This brief collects calculated values of elastic constant C44, density, elastic constant C33 and elastic constant C12 for 12 crystals that contain aluminium. All calculations were done with MACE-MPA-0 in MACE 0.3.16.

\begin{tabular}{lrrrr}
\hline
crystal & C44 (GPa) & density (g/cm³) & C33 (GPa) & C12 (GPa) \\
\hline
YAlN2 (R-3m) & 102 & 5.206 & 419 & 142 \\
Ca2TaAlO6 (P4/mmm) & 79 & 5.355 & 286 & 98 \\
Zn2AlGa3O8 (R-3m) & 68 & 5.561 & 304 & 121 \\
Al2AsP (P-4m2) & 55 & 3.024 & 128 & 44 \\
TiAl3Co3Mo (R-3m) & 49 & 6.320 & 284 & 91 \\
AlInAs2 (P-4m2) & 39 & 4.598 & 85 & 28 \\
Lu2YAlO6 (R32) & 33 & 6.850 & 140 & 152 \\
AlGaIn2Cd2O8 (R3m) & 30 & 6.196 & 252 & 104 \\
AlCd2CuSe4 (I-4) & 26 & 5.055 & 58 & 44 \\
Al2In3As4P (R3m) & 21 & 4.597 & 115 & 46 \\
LiAlS2 (P3m1) & 12 & 2.025 & 66 & 38 \\
Li4AlAgPd2 (R-3m) & 12 & 5.488 & 112 & 53 \\
\hline
\end{tabular}

Crystals with a higher elastic constant C12 tend to have a higher density as well. Compare YAlN2 with TiAl3Co3Mo: the elastic constant C12 is 142 GPa for YAlN2 and 91 GPa for TiAl3Co3Mo, so YAlN2 has the higher elastic constant C12. Its density, however, is lower, 5.206 g/cm³ against 6.320 g/cm³. The 4 crystals that contain oxygen have a mean density of 5.990 g/cm³, while the others have a mean of 4.539 g/cm³.